# Table of net spin moment per atom and volume per atom for crystals that contain silver

We list 6 crystals that contain silver in the table below. Each row shows the net spin moment per atom and volume per atom of one crystal. These values were computed with HSE06 in the unnamed code.

| crystal | structure | net moment per atom (μB) | volume per atom (Å³) |
|---|---|---|---|
| Mn2GaAgTe4 | I-42m | 1.250 | 31.821 |
| FeAg2GeSe4 | Pmn2_1 | 0.500 | 25.295 |
| InCoAgSe3 | Cm | 0.500 | 26.260 |
| KMnAgCl6 | P312 | 0.333 | 29.078 |
| NiAgO2 | R-3m | 0.250 | 11.491 |
| VAg3 | P4/mmm | 0.000 | 17.293 |

Where the net spin moment per atom is larger, the volume per atom is usually larger too. FeAg2GeSe4 and KMnAgCl6 go against this tendency. The net spin moment per atom of FeAg2GeSe4 is larger, at 0.500 μB against 0.333 μB. Yet its volume per atom is smaller, at 25.295 Å³ against 29.078 Å³. No crystal in the table has a volume per atom above that of Mn2GaAgTe4, which is 31.821 Å³. None has a volume per atom below that of NiAgO2, which is 11.491 Å³.